Listed below are the electron affinity, minimum direct gap and ionisation energy of 8 films that contain oxygen. All values were calculated at the RPBE+D3 level, with GPAW used throughout. Prior to these calculations, the structures were relaxed with PBE.

```
crystal         crystal structure                     film  electron affinity (eV)  minimum direct gap (eV)  ionisation energy (eV)
CdO(110)              zinc blende                    9.1 Å                    4.91                     0.61                   5.517
Ga2O3(100)                      –  12 Å, Ga at the surface                    4.78                     2.09                   6.866
Zn3CdO4(11-20)               P3m1                    8.4 Å                    4.70                     1.03                   5.728
SiO2(0001)                 P3_221                    5.5 Å                    4.62                     3.63                   8.180
Ga3InO6(100)                    –  12 Å, In at the surface                    4.47                     2.10                   6.576
AlGa3O6(100)                    –  12 Å, Al at the surface                    4.16                     2.45                   6.610
MgZnO2(10-10)                R-3m                    5.3 Å                    3.58                     1.16                   4.741
ZnBeO2(110)                 I-42d                    9.1 Å                    3.45                     2.81                   6.146
```

- Crystals with a larger minimum direct gap tend to have a higher ionisation energy as well.
- ZnBeO2(110) goes against this: its minimum direct gap is larger than that of Ga2O3(100) (2.81 eV against 2.09 eV), yet its ionisation energy is lower (6.146 eV against 6.866 eV).
- Of all entries, SiO2(0001) has the highest ionisation energy and MgZnO2(10-10) the lowest, with 8.180 eV and 4.741 eV respectively.
- The 3 crystals that contain zinc have a mean ionisation energy of 5.538 eV, while the mean for the others is 6.750 eV.